Each row gives the calculated band gap, lattice parameter c, volume per atom and formation energy of one of 11 crystals of space group R-3c (PW91, SIESTA 5.4.2).

\begin{tabular}{lrrrr}
\hline
crystal & band gap (eV) & c (Å) & volume per atom (Å³) & formation energy (eV/atom) \\
\hline
Ni3B & 0.00 & 13.24 & 10.106 & -0.12 \\
Ni3C & 0.00 & 12.99 & 9.890 & 0.03 \\
TaCuO3 & 0.76 & 14.15 & 11.279 & -2.18 \\
AlInO3 & 1.86 & 13.01 & 10.337 & -2.27 \\
AlBiO3 & 2.35 & 13.12 & 11.151 & -2.12 \\
LiNbO3 & 2.36 & 13.73 & 10.943 & -2.65 \\
AlGaO3 & 2.73 & 13.15 & 9.533 & -2.39 \\
LaLuO3 & 3.81 & 14.51 & 15.119 & -3.52 \\
Sr3LiTaO6 & 3.81 & 11.27 & 14.388 & -3.10 \\
LaScO3 & 4.01 & 13.94 & 13.528 & -3.62 \\
LaYO3 & 4.21 & 14.72 & 15.733 & -3.53 \\
\hline
\end{tabular}

Where the formation energy is higher, the band gap tends to be smaller. The trend fails for AlBiO3 against TaCuO3. With the higher formation energy (-2.12 eV/atom against -2.18 eV/atom), AlBiO3 has the larger band gap (2.35 eV against 0.76 eV). The 3 crystals that contain lanthanum have a mean band gap of 4.01 eV, the others one of 1.73 eV.